Calculations with MACE-MPA-0 in MACE 0.3.16 gave the formation energy, minimum optical phonon frequency, volume per atom and maximum zone-centre phonon frequency without LO shift listed here. The table holds 9 crystals that contain silicon.

```json
[
  {"crystal": "Ga2SiGeO7", "structure": "Cm", "formation energy (eV/atom)": -2.17, "min. optical phonon at Γ (cm⁻¹)": -34.7, "volume per atom (Å³)": 11.372, "max. phonon at Γ, no LO shift (cm⁻¹)": 1001},
  {"crystal": "HfSiGe2O6", "structure": "P4/mmm", "formation energy (eV/atom)": -2.02, "min. optical phonon at Γ (cm⁻¹)": -348.8, "volume per atom (Å³)": 11.974, "max. phonon at Γ, no LO shift (cm⁻¹)": 963},
  {"crystal": "Cd4SiGeO8", "structure": "I-4", "formation energy (eV/atom)": -1.73, "min. optical phonon at Γ (cm⁻¹)": 55.1, "volume per atom (Å³)": 14.718, "max. phonon at Γ, no LO shift (cm⁻¹)": 807},
  {"crystal": "Ti2CoNiSi2", "structure": "Pmn2_1", "formation energy (eV/atom)": -0.85, "min. optical phonon at Γ (cm⁻¹)": 118.8, "volume per atom (Å³)": 13.182, "max. phonon at Γ, no LO shift (cm⁻¹)": 407},
  {"crystal": "CaZrPd6Si4", "structure": "P6/mmm", "formation energy (eV/atom)": -0.65, "min. optical phonon at Γ (cm⁻¹)": -74.5, "volume per atom (Å³)": 16.675, "max. phonon at Γ, no LO shift (cm⁻¹)": 394},
  {"crystal": "VPtSi", "structure": "half-Heusler", "formation energy (eV/atom)": -0.46, "min. optical phonon at Γ (cm⁻¹)": 211.9, "volume per atom (Å³)": 16.149, "max. phonon at Γ, no LO shift (cm⁻¹)": 264},
  {"crystal": "Co3Ni2Si10", "structure": "R-3m", "formation energy (eV/atom)": -0.44, "min. optical phonon at Γ (cm⁻¹)": 63.5, "volume per atom (Å³)": 13.144, "max. phonon at Γ, no LO shift (cm⁻¹)": 357},
  {"crystal": "Co5NiSi3", "structure": "Amm2", "formation energy (eV/atom)": -0.38, "min. optical phonon at Γ (cm⁻¹)": 85.2, "volume per atom (Å³)": 11.154, "max. phonon at Γ, no LO shift (cm⁻¹)": 446},
  {"crystal": "Mn6Fe3Si2Ge", "structure": "P-3m1", "formation energy (eV/atom)": -0.20, "min. optical phonon at Γ (cm⁻¹)": 85.7, "volume per atom (Å³)": 11.457, "max. phonon at Γ, no LO shift (cm⁻¹)": 329}
]
```

The maximum zone-centre phonon frequency without LO shift ranges from 264 cm⁻¹ for VPtSi to 1001 cm⁻¹ for Ga2SiGeO7. Crystals with a higher formation energy mostly have a lower maximum zone-centre phonon frequency without LO shift. Compare Co5NiSi3 with CaZrPd6Si4. Co5NiSi3 has the higher formation energy: −0.38 eV/atom against −0.65 eV/atom. Its maximum zone-centre phonon frequency without LO shift is higher, though: 446 cm⁻¹ against 394 cm⁻¹. 3 crystals here contain oxygen. Their mean maximum zone-centre phonon frequency without LO shift is 924 cm⁻¹. For the others, it is 366 cm⁻¹. A negative frequency in this table is not a real negative value. It stands for an imaginary frequency. So the structure, in this form, is not stable.